Computed lattice parameter a and density of selected crystals of space group P3m1 that contain germanium

The following table summarises lattice parameter a and density for 17 crystals of space group P3m1 that contain germanium. The values were computed in SIESTA 5.4.2 at the vdW-DF-cx level. The column of mean atomic mass is derived from the chemical formula alone.

\begin{tabular}{lrrr}
\hline
crystal & mean atomic mass (u) & a (Å) & density (g/cm³) \\
\hline
Si4GeC3 & 28 & 3.056 & 3.402 \\
SiGe & 50 & 3.967 & 3.789 \\
MgZn2Ge3O6 & 39 & 3.297 & 4.552 \\
ZrSi3Ge2C2 & 43 & 3.106 & 4.682 \\
Sc2Ge2Te5 & 97 & 4.079 & 5.681 \\
GeSn4C & 93 & 4.197 & 5.703 \\
Si3Ge2PbC2 & 58 & 3.123 & 5.756 \\
ZnGeN2 & 42 & 3.204 & 5.829 \\
HfSi3Ge2C2 & 54 & 3.102 & 5.903 \\
ScGaGe2Te5 & 100 & 4.135 & 5.914 \\
ScGe2SbTe5 & 106 & 4.217 & 5.986 \\
GeSn4C3 & 73 & 3.728 & 6.268 \\
Mo3Ge2Sn2C3 & 71 & 3.343 & 6.649 \\
TiNbGe & 71 & 3.045 & 6.854 \\
GePb4C3 & 117 & 3.910 & 8.752 \\
GePb4C & 152 & 3.617 & 9.232 \\
TaWGe & 146 & 3.174 & 14.044 \\
\hline
\end{tabular}

The highest density in the table is found for TaWGe (14.044 g/cm³), the lowest for Si4GeC3 (3.402 g/cm³). On the whole, the mean atomic mass is higher where the density is higher, although the tendency is not strict. One departure from this is found for HfSi3Ge2C2 compared with Sc2Ge2Te5. The density is higher for HfSi3Ge2C2 (5.903 g/cm³ against 5.681 g/cm³), but the mean atomic mass is lower (54 u against 97 u). Sc2Ge2Te5 is less dense than HfSi3Ge2C2 although its atoms are heavier. This is because they take up more room, 28.4 Å³ per atom against 15.2 Å³, and density is mean atomic mass divided by volume per atom. The tendency is also broken by TiNbGe and ScGaGe2Te5: the density is higher for TiNbGe (6.854 g/cm³) than for ScGaGe2Te5 (5.914 g/cm³), yet the mean atomic mass of TiNbGe, 71 u, is lower than the 100 u found for ScGaGe2Te5. The volume per atom is 28.0 Å³ for ScGaGe2Te5 and 17.2 Å³ for TiNbGe. This difference is why ScGaGe2Te5 is less dense although its atoms are heavier: density is mean atomic mass divided by volume per atom.